The 7 crystals of space group F-43m in the table were treated with PET-OMAD-S+D3(BJ) in UPET 0.3.1, and their lattice parameter a and density are given as calculated. Unlike the other columns, the mean atomic mass comes from the formula, not from the calculations.

| crystal | a (Å) | mean atomic mass (u) | density (g/cm³) |
|---|---|---|---|
| BaSrZnWO6 | 7.96 | 57.02 | 7.51 |
| NaSrHfBiO6 | 8.17 | 59.41 | 7.25 |
| CsKPtF6 | 8.55 | 53.45 | 5.11 |
| Sc4ZnCdO8 | 8.78 | 34.69 | 4.76 |
| CsKPdF6 | 8.53 | 43.60 | 4.20 |
| CsKNiF6 | 8.42 | 38.30 | 3.83 |
| Mg2SeS | 11.46 | 39.91 | 2.82 |

Mg2SeS has the largest lattice parameter a in the table, at 11.46 Å, and BaSrZnWO6 the smallest, at 7.96 Å. Crystals with a larger lattice parameter a tend to have a lower density.

CsKPtF6 is an exception: its lattice parameter a is larger than that of CsKNiF6 (8.55 Å against 8.42 Å), yet its density is higher (5.11 g/cm³ against 3.83 g/cm³). Along the series CsKNiF6 8.42 Å, CsKPdF6 8.53 Å, CsKPtF6 8.55 Å, only one element changes, moving down a group, and the lattice parameter a rises at each step.